Results for films with (111) faces, band gap and ionisation energy

The table lists band gap and ionisation energy for 12 films with (111) faces, all calculated with PBE in ABINIT 10.8.3.

| crystal | crystal structure | film | band gap (eV) | ionisation energy (eV) |
|---|---|---|---|---|
| Cs2SnCl6(111) | Fm-3m | 12.4 Å | 2.70 | 6.852 |
| RbNaS(111) | – | 9 Å, Na at the surface | 1.62 | 4.138 |
| Sr3Cl2F4(111) | – | 10 Å, Cl at the surface | 5.39 | 8.591 |
| SrH2(111) | fluorite | 6.8 Å | 2.18 | 4.355 |
| RbKS(111) | – | 9 Å, K at the surface | 1.87 | 3.304 |
| CsRbS(111) | – | 9 Å, Cs at the surface | 1.50 | 2.484 |
| Rb2SnBr6(111) | Fm-3m | 6.4 Å | 1.68 | 6.425 |
| PbF2(111) | fluorite | 3.5 Å | 3.57 | 6.857 |
| Si(111) | diamond | 18.9 Å, H-capped | 0.86 | 4.727 |
| Rb2S(111) | – | 9 Å, Rb at the surface | 1.70 | 2.884 |
| SrF2(111) | – | 10 Å, F at the surface | 6.30 | 7.683 |
| Sr3H2F4(111) | – | 10 Å, H at the surface | 4.37 | 5.578 |

Set side by side, band gap and ionisation energy mostly move in the same direction, a larger band gap going with a higher ionisation energy. Not every pair follows the tendency. The band gap of Rb2S(111) is larger than that of Si(111) (1.70 eV versus 0.86 eV), while its ionisation energy of 2.884 eV is lower than the 4.727 eV of Si(111). Those that contain sulfur, 4 in number, average an ionisation energy of 3.202 eV. For the other crystals the mean is 6.383 eV.